# Computed electron affinity and ionisation energy across films with (111) faces

This table gives the electron affinity and ionisation energy of 10 films with (111) faces as calculated with PBEsol in GPAW. Before these calculations, the crystal structures had been relaxed with PBE.

```json
[
  {"crystal": "Rb2TiCl6(111)", "crystal structure": "Fm-3m", "film": "17.7 Å", "electron affinity (eV)": 4.516, "ionisation energy (eV)": 6.70},
  {"crystal": "Cs2PbCl6(111)", "crystal structure": "Fm-3m", "film": "12.5 Å", "electron affinity (eV)": 5.444, "ionisation energy (eV)": 6.97},
  {"crystal": "CdF2(111)", "crystal structure": "fluorite", "film": "19.0 Å", "electron affinity (eV)": 5.440, "ionisation energy (eV)": 8.29},
  {"crystal": "Rb2SnBr6(111)", "crystal structure": "Fm-3m", "film": "12.7 Å", "electron affinity (eV)": 4.868, "ionisation energy (eV)": 6.31},
  {"crystal": "Si(111)", "crystal structure": "diamond", "film": "15.8 Å, H-capped", "electron affinity (eV)": 3.709, "ionisation energy (eV)": 4.59},
  {"crystal": "BaF2(111)", "crystal structure": "fluorite", "film": "14.4 Å", "electron affinity (eV)": 1.127, "ionisation energy (eV)": 7.27},
  {"crystal": "CaF2(111)", "crystal structure": "–", "film": "13 Å, F at the surface", "electron affinity (eV)": 1.433, "ionisation energy (eV)": 8.07},
  {"crystal": "Ca2BrF3(111)", "crystal structure": "–", "film": "13 Å, Br at the surface", "electron affinity (eV)": 3.367, "ionisation energy (eV)": 7.53},
  {"crystal": "Cu2O(111)", "crystal structure": "Pn-3m", "film": "5.0 Å", "electron affinity (eV)": 4.076, "ionisation energy (eV)": 4.80},
  {"crystal": "TeS3(111)", "crystal structure": "Im-3m", "film": "4.8 Å", "electron affinity (eV)": 5.858, "ionisation energy (eV)": 5.88}
]
```

In these data the ionisation energy does not follow the electron affinity in any evident way. In the ionisation energy column, the top value is found for CdF2(111) and the bottom value for Si(111), 8.29 eV and 4.59 eV respectively. Averaged over the 4 crystals that contain fluorine, the ionisation energy is 7.79 eV, and over the remaining ones it is 5.88 eV.